# Crystals of space group P-3m1 compared by maximum zone-centre phonon frequency without LO shift and transverse speed of sound

Using UPET at the PET-OMat-S level, we have calculated the maximum zone-centre phonon frequency without LO shift and transverse speed of sound of 16 crystals of space group P-3m1, and the table below sets them side by side.

```
crystal,"max. phonon at Γ, no LO shift (cm⁻¹)",transverse speed of sound (km/s)
In4Au3Sn2,119,1.2
InAuSn2,127,0.9
MnPtTe2,159,1.2
HgSn2Se3,162,0.9
Fe5CoSe6,180,1.6
CuAu3Sn4,205,1.5
Mg3Bi2,214,1.5
SnPb2S3,223,2.0
Fe3Co4Ni2Sn3,228,1.6
NiPd,266,2.2
Sr2MgS3,304,3.0
ZrHf5N6,513,3.3
CaAl2C2,570,5.9
Sc5FeN6,641,5.5
Ti2VCN2,662,5.7
TiCrAlC,681,4.9
```

- The 3 crystals that contain carbon have a mean transverse speed of sound of 5.5 km/s, while the remaining ones average 2.0 km/s.
- We can see a general tendency here: where the maximum zone-centre phonon frequency without LO shift is higher, the transverse speed of sound is mostly higher as well.
- The tendency does not hold for TiCrAlC and CaAl2C2. With a higher maximum zone-centre phonon frequency without LO shift (681 cm⁻¹ against 570 cm⁻¹), TiCrAlC still has a lower transverse speed of sound (4.9 km/s against 5.9 km/s).